### A table of distance to the site's neighbours and substitution energy for sulfur-doped crystals

I calculated the distance to the site's neighbours and substitution energy of 16 sulfur-doped crystals with PBE+D3(BJ), using VASP, and the values are collected below.

```
crystal        crystal structure                                                               defect  mean distance to neighbours (Å)  substitution energy (eV)
MgBr2                  CdI2 type  S-doped, −0.5% biaxial strain in the (0001) plane, cell of 27 atoms                             2.49                       2.5
CdI2                      P6_3mc                                            S-doped, cell of 24 atoms                             2.59                       1.9
CdHgI4                     P-4m2                                            S-doped, cell of 24 atoms                             2.47                       1.9
Ge5SnN8                     R-3m                                            S-doped, cell of 28 atoms                             2.34                       1.2
AuBr                    P4_2/ncm   S-doped, +1.2% biaxial strain in the (001) plane, cell of 32 atoms                             2.27                       1.0
P                           Cmce                                            S-doped, cell of 24 atoms                             2.35                       0.7
Se                        P3_121                                            S-doped, cell of 27 atoms                             2.28                       0.0
InSb3Te4Se2                   P1                                            S-doped, cell of 30 atoms                             2.67                      −0.1
Sb4Te3Se3                    P-1                                            S-doped, cell of 30 atoms                             2.95                      −0.1
HfSn3Se8                    P2/m                                            S-doped, cell of 24 atoms                             2.61                      −0.2
TaMoSe4                    P-6m2                                            S-doped, cell of 24 atoms                             2.42                      −0.4
HfSnSe4                     P2/m                                            S-doped, cell of 24 atoms                             2.59                      −0.4
Sc2BiSbTe2Se4                 P1                                            S-doped, cell of 30 atoms                             2.67                      −0.4
WMoSe4                      Pmma                                            S-doped, cell of 24 atoms                             2.41                      −0.5
WSe2                    P6_3/mmc                                            S-doped, cell of 24 atoms                             2.41                      −0.6
NbInTe2Se2                  P2/m                                            S-doped, cell of 24 atoms                             2.57                      −0.7
```

Of all entries, S-doped Sb4Te3Se3 shows the largest distance to the site's neighbours, at 2.95 Å, while the smallest distance to the site's neighbours belongs to S-doped AuBr, at 2.27 Å. Knowing the substitution energy of a crystal here says little about its distance to the site's neighbours. Split by whether they contain antimony, the crystals give mean distances to the site's neighbours of 2.76 Å (the 3 that do) and 2.45 Å (the rest). I treat the defects as neutral and give their energies for exchange of atoms with the pure elements.